Calculated values of the change in volume per atom, density of states near the Fermi level and maximum atomic spin moment are reported for 10 point defects in crystals that contain vanadium. All calculations were performed with VASP at the PBE level.

```
crystal	crystal structure	defect	change in volume (%)	DOS within 0.4 eV of the Fermi level (states/eV per atom)	max. spin moment of an atom (μB)
Mg7V	Fm-3m	14.3% Na	3.13	0.6	2.54
VO2	rutile	25% Cr	-0.33	0.4	2.49
VCo2Sn	Heusler	25% Al	-3.11	0.8	1.52
V3C2F	P-4m2	16.7% Sn	6.61	0.7	1.01
MgVAs2	P6_3/mmc	Ag-doped, cell of 32 atoms	0.53	0.4	0.87
TiVO4	Cmmm	Al-doped, cell of 24 atoms	-2.27	0.3	0.85
VInC2	P3m1	25% N	-1.82	0.5	0.66
VSiC2	P3m1	Al-doped, cell of 36 atoms	0.75	0.5	0.58
ScV2BrN2	P-6m2	Se-doped, cell of 24 atoms	-0.37	0.7	0.55
V2MnFe	P4/mmm	25% Cr	0.08	0.8	0.45
```

The changes in volume per atom are not ordered in any evident manner by the maximum atomic spin moments.